Elastic constant C11 and density calculated for crystals that contain selenium

In this example, 11 crystals that contain selenium are compared. Their elastic constant C11 and density were calculated with LDA, using CP2K.

```
crystal,structure,C11 (GPa),density (g/cm³)
BiSbTe2Se,R3m,89,7.33
GeSb2Te3Se,R3m,93,6.54
Cs4TiSe4,P-43m,34,4.40
Sb2Te2Se,R3m,92,6.57
GaIn3Se3S,P3m1,80,5.42
Al2TeSe,R3m,88,4.02
Ge2SnSe3,P3m1,115,6.07
ZrTiSe4,P-3m1,117,5.76
GaSe,R3m,104,5.21
ZrSeS,P-3m1,129,5.02
ZnSe,wurtzite,115,5.49
```

The highest density in the table is found for BiSbTe2Se (7.33 g/cm³), and the lowest density for Al2TeSe (4.02 g/cm³). A clear link between elastic constant C11 and density is not apparent in this set of crystals.